### Computed ionisation energy and mean nearest-neighbour distance for films that contain oxygen

We collect here the ionisation energy and mean nearest-neighbour distance of 10 films that contain oxygen. PBEsol calculations in GPAW 26.7.0 provide every value.

<table>
<tr><th>crystal</th><th>crystal structure</th><th>film</th><th>ionisation energy (eV)</th><th>mean nearest-neighbour distance (Å)</th></tr>
<tr><td>TaPO5(100)</td><td>P4/nmm</td><td>16.2 Å</td><td>7.66</td><td>1.6305</td></tr>
<tr><td>TiSiO4(010)</td><td>Cmmm</td><td>6.3 Å</td><td>7.79</td><td>1.7906</td></tr>
<tr><td>SnO2(100)</td><td>rutile</td><td>4.8 Å</td><td>8.07</td><td>2.0103</td></tr>
<tr><td>Ge2SnO6(001)</td><td>C2/c</td><td>8.0 Å</td><td>7.06</td><td>1.8262</td></tr>
<tr><td>AlInO3(10-10)</td><td>P6_3/mmc</td><td>11.3 Å</td><td>5.63</td><td>1.9172</td></tr>
<tr><td>LaAgSO(100)</td><td>P4/nmm</td><td>8.1 Å</td><td>4.05</td><td>2.3790</td></tr>
<tr><td>Y2HfO5(001)</td><td>Cmcm</td><td>10.8 Å</td><td>4.46</td><td>2.0866</td></tr>
<tr><td>NiWO4(001)</td><td>P2/c</td><td>4.9 Å</td><td>6.46</td><td>1.8035</td></tr>
<tr><td>MgZn2O3(001)</td><td>Immm</td><td>13.5 Å</td><td>5.80</td><td>2.0782</td></tr>
<tr><td>Bi2TeO2(101)</td><td>I4/mmm</td><td>11.4 Å</td><td>3.99</td><td>2.4014</td></tr>
</table>

At the top of the range in mean nearest-neighbour distance stands Bi2TeO2(101) with 2.4014 Å. At the bottom stands TaPO5(100) with 1.6305 Å. The mean nearest-neighbour distance and the ionisation energy mostly move in opposite directions in this table. One exception involves SnO2(100) and NiWO4(001). Although SnO2(100) has the larger mean nearest-neighbour distance, with 2.0103 Å against 1.8035 Å, its ionisation energy of 8.07 eV is higher than that of NiWO4(001), 6.46 eV.